### Computed minimum direct gaps of crystals of space group P3m1 that contain iodine

The table covers 8 crystals of space group P3m1 that contain iodine. Their minimum direct gaps were not measured but calculated, using G0W0@PBE as implemented in ABINIT. Before these calculations, all structures were relaxed with PBE+D3(BJ). No calculation was needed for the mean atomic mass, which followed from the formula.

\begin{tabular}{lrr}
\hline
crystal & mean atomic mass (u) & minimum direct gap (eV) \\
\hline
Be2AsI & 55.0 & 3.17 \\
Be2SbI & 66.7 & 1.16 \\
Mg2IBr3 & 69.2 & 4.78 \\
MgCdPI & 73.6 & 1.13 \\
MgIBr & 77.0 & 4.86 \\
Sn2I3Br & 116.3 & 2.49 \\
HfAsI & 126.8 & 2.34 \\
Pb2I3Br & 145.8 & 3.15 \\
\hline
\end{tabular}

The table showed no evident trend linking the minimum direct gap to the mean atomic mass. The 4 crystals that contain bromine averaged 3.82 eV in minimum direct gap, while all other crystals averaged 1.95 eV. MgIBr came out with the largest minimum direct gap (4.86 eV), while MgCdPI had the smallest (1.13 eV).